## Ionisation energy, electron affinity and band gap computed for films with (11-20) faces

We used VASP with RPBE to calculate the ionisation energy, electron affinity and band gap of 19 films with (11-20) faces, and the table summarizes what came out. All structures were relaxed with PBE before these calculations.

```
crystal          crystal structure                   film  ionisation energy (eV)  electron affinity (eV)  band gap (eV)
PbAs2O6(11-20)               P-31m                 10.0 Å                    7.19                     4.3          2.883
YAlO3(11-20)                  R-3c                 10.6 Å                    6.30                     2.2          4.064
MgZnSeS(11-20)                P3m1                  8.1 Å                    6.02                     3.3          2.699
AlInCdO4(11-20)                R3m                  8.4 Å                    5.66                     4.4          1.215
SrCaBr4(11-20)                R-3m                  7.8 Å                    5.58                     2.0          3.551
Cd2TeSe(11-20)                P3m1                  6.8 Å                    5.54                     3.8          1.725
AlGa2N3(11-20)                P3m1                  9.5 Å                    5.53                     3.7          1.786
AlInAsP(11-20)                P3m1                 10.3 Å                    5.14                     3.8          1.304
GaAs(11-20)               wurtzite                 10.1 Å                    5.03                     3.9          1.178
SiGe5(11-20)                  P3m1        4.0 Å, H-capped                    4.91                     3.0          1.953
BeGeAs2(11-20)                 R3m                  7.7 Å                    4.91                     4.6          0.334
GaAlSb2(11-20)                 R3m                  4.4 Å                    4.91                     3.7          1.219
InBP2(11-20)                   R3m                  7.4 Å                    4.90                     4.3          0.634
GaInSbAs(11-20)                R3m                  6.6 Å                    4.69                     4.4          0.255
Ga2SbAs(11-20)                 R3m                  8.5 Å                    4.65                     3.8          0.820
Ge3Sn(11-20)                   R3m        6.4 Å, H-capped                    4.60                     3.6          0.999
GeTe(11-20)                    R3m                  4.2 Å                    4.50                     3.9          0.556
GeSn2C(11-20)                  R3m                  4.0 Å                    4.41                     3.9          0.531
YScIn2N4(11-20)                  –  7 Å, Y at the surface                    3.99                     2.8          1.187
```

As a rule, though not in every case, the crystals with a higher ionisation energy are also those with a larger band gap. BeGeAs2(11-20) and YScIn2N4(11-20) go against this tendency: with an ionisation energy of 4.91 eV, BeGeAs2(11-20) exceeds YScIn2N4(11-20) (3.99 eV) in this respect, yet its band gap, 0.334 eV, is smaller than that of YScIn2N4(11-20), 1.187 eV.

The mean band gap is 2.721 eV among the 3 crystals that contain oxygen and 1.296 eV among those that do not. Although the ionisation energy is almost identical for SrCaBr4(11-20) (5.58 eV) and AlGa2N3(11-20) (5.53 eV), the band gap is 3.551 eV for the former and 1.786 eV for the latter.